# Computed band gap and mean nearest-neighbour distance in crystals of space group P-4m2 that contain arsenic

Below are 10 crystals of space group P-4m2 that contain arsenic. Their band gap and mean nearest-neighbour distance come from LDA calculations run in VASP. Mean atomic masses are given for comparison. They follow from the formula and are not an output of the calculations.

```
crystal     band gap (eV)  mean nearest-neighbour distance (Å)  mean atomic mass (u)
GaAlAs2               1.0                                 2.44                  61.6
Ga2AsP                1.1                                 2.37                  61.3
Ga6AsP5               1.3                                 2.35                  54.0
Al2AsP                1.1                                 2.39                  40.0
Ga3InAs4              0.1                                 2.46                  78.0
In6AsP5               0.4                                 2.54                  76.6
Al6AsP5               1.3                                 2.37                  32.6
Cu3PtAs2              0.0                                 2.44                  89.3
Cu3PdAs2              0.0                                 2.44                  74.5
AlGa2Sb4As            0.0                                 2.65                  91.0
```

In most cases a crystal whose mean atomic mass is higher than another's has a band gap that is smaller. Compare Ga3InAs4 and Cu3PdAs2: the mean atomic mass is 78.0 u for Ga3InAs4 and 74.5 u for Cu3PdAs2, while the band gap is 0.1 eV and 0.0 eV. So here the higher mean atomic mass goes with the larger band gap. Averaged over the 5 crystals that contain phosphorus, the band gap is 1.0 eV. Over the rest it is 0.2 eV. As a rule, LDA underestimates band gaps relative to measured values.